**Crystals of space group R3c: calculated minimum optical phonon frequency, elastic constant C44 and elastic constant C33**

The table lists the minimum optical phonon frequency, elastic constant C44 and elastic constant C33 of 8 crystals of space group R3c. We calculate all values with PET-OMat-S in UPET.

```
crystal  min. optical phonon at Γ (cm⁻¹)  C44 (GPa)  C33 (GPa)
Cu3PS3                                22      19.52      51.14
TiInO3                              -155      51.67     128.36
RuBiO3                                81      71.78     137.93
ZnSiO3                               105     116.06     370.55
AlGaS3                               100      27.95     154.17
MgTiO3                               226      60.94     236.58
CrInO3                               141      90.04     225.66
MgSiO3                               260     125.49     347.82
```

- The elastic constant C44 ranges from 19.52 GPa for Cu3PS3 to 125.49 GPa for MgSiO3.
- The elastic constant C44 and the elastic constant C33 follow a common trend: where the elastic constant C44 is higher, the elastic constant C33 is usually higher too.
- One exception is TiInO3: its elastic constant C44 is higher than that of AlGaS3 (51.67 GPa against 27.95 GPa), yet its elastic constant C33 is lower (128.36 GPa against 154.17 GPa).

Negative values in the table stand for imaginary frequencies. Where one appears, the structure does not remain stable in this form.